Calculations with PET-MAD-S 1.6 in UPET provide the Poisson's ratio, Debye temperature, lattice parameter a and Young's modulus of 14 crystals of space group P-43m that contain tin, which are set out in the table below.

| crystal | Poisson's ratio | elastic Debye temperature (K) | a (Å) | Young's modulus (GPa) |
|---|---|---|---|---|
| Mg4Cu3AuSn4 | 0.26 | 299 | 6.251 | 100 |
| Si5Sn3 | 0.26 | 337 | 5.874 | 92 |
| Cs4SnS4 | 0.25 | 152 | 7.016 | 22 |
| Sn5C3 | 0.30 | 306 | 5.445 | 106 |
| GeSn4C3 | 0.28 | 354 | 5.320 | 133 |
| Mg4CuAu3Sn4 | 0.29 | 252 | 6.379 | 90 |
| SiSn7 | 0.30 | 200 | 6.436 | 52 |
| Mg4SnN4 | 0.19 | 674 | 4.890 | 214 |
| Ti4PdPt3Sn4 | 0.32 | 299 | 6.188 | 147 |
| K4SnS4 | 0.26 | 227 | 6.492 | 28 |
| SiSn3C4 | 0.23 | 554 | 4.873 | 256 |
| Cu4SnP4 | 0.40 | 250 | 5.471 | 54 |
| Si3SnC4 | 0.18 | 856 | 4.535 | 369 |
| Si7Sn | 0.25 | 468 | 5.587 | 117 |

Of all the crystals listed, Cs4SnS4 shows the largest lattice parameter a (7.016 Å), while the smallest lattice parameter a belongs to Si3SnC4 (4.535 Å). In most cases, a crystal whose Debye temperature is higher than that of another has the smaller lattice parameter a of the two, though some pairs depart from this pattern.

Mg4Cu3AuSn4 runs against this tendency: its Debye temperature of 299 K is higher than that of Cu4SnP4 (250 K), yet its lattice parameter a, 6.251 Å, is larger than the 5.471 Å found for Cu4SnP4. Taken as a group, the 4 crystals that contain carbon show a mean lattice parameter a of 5.043 Å, compared with 6.058 Å for the others. These results say nothing about whether each crystal can be made in practice, and some of the structures considered are purely hypothetical.